Calculation of volume per atom, minimum optical phonon frequency and transverse speed of sound for crystals of space group Amm2 that contain oxygen

For 12 crystals of space group Amm2 that contain oxygen, the volume per atom, minimum optical phonon frequency and transverse speed of sound were calculated with SevenNet-0 using SevenNet, and the values are given below.

<table>
<tr><th>crystal</th><th>volume per atom (Å³)</th><th>min. optical phonon at Γ (cm⁻¹)</th><th>transverse speed of sound (km/s)</th></tr>
<tr><td>Ba2NbInO6</td><td>15.28</td><td>71.95</td><td>2.9</td></tr>
<tr><td>Li8TiGeO8</td><td>10.14</td><td>104.26</td><td>3.8</td></tr>
<tr><td>CsRbCu2O4</td><td>21.71</td><td>56.38</td><td>1.6</td></tr>
<tr><td>K2CuAuO4</td><td>19.36</td><td>70.21</td><td>1.9</td></tr>
<tr><td>SrCaHf2O6</td><td>13.24</td><td>60.76</td><td>3.0</td></tr>
<tr><td>KTiSn2O6</td><td>19.82</td><td>33.51</td><td>2.0</td></tr>
<tr><td>Li2TaNbO6</td><td>14.67</td><td>77.39</td><td>2.1</td></tr>
<tr><td>Ba2ScTaO6</td><td>14.52</td><td>84.32</td><td>3.2</td></tr>
<tr><td>Mg3CdCu4O8</td><td>11.67</td><td>59.90</td><td>2.7</td></tr>
<tr><td>MgHfTiO5</td><td>12.62</td><td>72.92</td><td>3.3</td></tr>
<tr><td>Rb2CuAuO4</td><td>21.44</td><td>53.74</td><td>1.6</td></tr>
<tr><td>MgZnSn4O10</td><td>13.59</td><td>70.78</td><td>3.0</td></tr>
</table>

For Li8TiGeO8 a minimum optical phonon frequency of 104.26 cm⁻¹ was obtained, the highest in the set, and for KTiSn2O6 one of 33.51 cm⁻¹, the lowest. Crystals with a higher transverse speed of sound tend to have a higher minimum optical phonon frequency as well. An exception is found in SrCaHf2O6 and Li2TaNbO6: the transverse speed of sound of SrCaHf2O6 is higher (3.0 km/s against 2.1 km/s), yet its minimum optical phonon frequency is lower (60.76 cm⁻¹ against 77.39 cm⁻¹).